This log entry collects the effective hole mass and effective electron mass of 8 crystals that contain hydrogen, calculated at the PBE+D4 level in CP2K.

| crystal | hole mass (mₑ) | electron mass (mₑ) |
|---|---|---|
| CuPH2O2 (C2/m) | 3.826 | 0.971 |
| AgPH2O2 (C2/m) | 1.250 | 0.732 |
| LiPH2O2 (C2/m) | 4.122 | 1.018 |
| CsRb3H4 (Pm-3m) | 0.782 | 0.478 |
| CsH (rock salt) | 0.668 | 0.448 |
| RbH (rock salt) | 0.909 | 0.475 |
| CsRbH2 (P4/mmm) | 0.698 | 0.479 |
| Cs3RbH4 (Pm-3m) | 0.637 | 0.479 |

Set side by side, effective electron mass and effective hole mass mostly move in the same direction, a larger effective electron mass going with a larger effective hole mass. Not every pair follows the tendency. The effective electron mass of Cs3RbH4 is larger than that of RbH (0.479 mₑ versus 0.475 mₑ), while its effective hole mass of 0.637 mₑ is smaller than the 0.909 mₑ of RbH. At the top of the range sits LiPH2O2, with an effective electron mass of 1.018 mₑ. CsH is at the bottom with 0.448 mₑ. Those that contain oxygen, 3 in number, average an effective electron mass of 0.907 mₑ. For the other crystals the mean is 0.472 mₑ.